The table below holds the lattice parameter a, Fermi velocity and density of states near the Fermi level of 10 crystals with the fcc structure, obtained from RPBE calculations performed in SIESTA.

```
crystal,a (Å),mean Fermi velocity (×10⁵ m/s),DOS within 0.2 eV of the Fermi level (states/eV per atom)
Ca,5.5324,4.56,1.194
Mg,4.5701,11.45,0.473
Nb,4.2470,4.83,1.538
Au,4.1842,13.60,0.287
Ti,4.1589,3.24,1.774
Pt,3.9871,3.91,1.939
Ir,3.8896,7.47,0.983
Cu,3.6730,11.17,0.299
Co,3.5560,3.71,1.185
Ni,3.5497,2.77,1.748
```

The Fermi velocity spans from 2.77 ×10⁵ m/s for Ni to 13.60 ×10⁵ m/s for Au. In most cases, the density of states near the Fermi level is lower where the Fermi velocity is higher. The trend does not hold for Nb and Co. Although the Fermi velocity of Nb is higher (4.83 ×10⁵ m/s versus 3.71 ×10⁵ m/s), its density of states near the Fermi level, 1.538 states/eV per atom, is higher than that of Co, 1.185 states/eV per atom.